The maximum gap near the Fermi level and distance to the site's neighbours of point defects in crystals that contain zinc

Calculations with PBEsol in the unnamed code give the maximum gap near the Fermi level and distance to the site's neighbours of the 17 point defects in crystals that contain zinc listed below.

| crystal | crystal structure | defect | max. gap near the Fermi level (eV) | mean distance to neighbours (Å) |
|---|---|---|---|---|
| MgZn7O8 | Amm2 | Ga-doped, cell of 32 atoms | 0.76 | 1.887 |
| CaZnO2 | P-4m2 | Ga-doped, cell of 32 atoms | 1.58 | 1.906 |
| Zn2PN3 | Cmc2_1 | Sn-doped, cell of 36 atoms | 2.15 | 2.014 |
| ZnWO4 | P2/c | Ga-doped, cell of 24 atoms | 2.85 | 2.025 |
| ZnGeAs2 | I-42d | B-doped, cell of 32 atoms | 0.40 | 2.124 |
| Mg4ZnO5 | C2/m | 12.5% Li | 3.80 | 2.152 |
| ZnO | wurtzite | F-doped, cell of 36 atoms | 0.62 | 2.171 |
| Mg2ZnO3 | P-3m1 | In-doped, cell of 48 atoms | 2.28 | 2.192 |
| ZnGeO3 | R3c | P-doped, cell of 40 atoms | 0.43 | 2.203 |
| Mg2ZnSe2S | Cmc2_1 | Cu-doped, cell of 48 atoms | 2.08 | 2.341 |
| Zn2Si2As3P | C2 | Ge-doped, cell of 32 atoms | 0.80 | 2.392 |
| CdZnS2 | R3m | Ga-doped, cell of 32 atoms | 0.91 | 2.413 |
| Mg3Zn3SeS5 | P3m1 | Au-doped, cell of 36 atoms | 1.16 | 2.514 |
| ZnP2 | Pna2_1 | Sb-doped, cell of 24 atoms | 1.01 | 2.520 |
| ZnS | wurtzite | Ca-doped, cell of 36 atoms | 2.13 | 2.612 |
| ZnIn2Se4 | I-4 | Cd-doped, −1% biaxial strain in the (001) plane, cell of 35 atoms | 0.89 | 2.631 |
| ZnTe | zinc blende | 12.5% Cd | 1.08 | 2.754 |

ZnTe with 12.5% Cd has the largest distance to the site's neighbours in the table, 2.754 Å, and Ga-doped MgZn7O8 has the smallest, at 1.887 Å. In this table, the distance to the site's neighbours and the maximum gap near the Fermi level show no clear relation.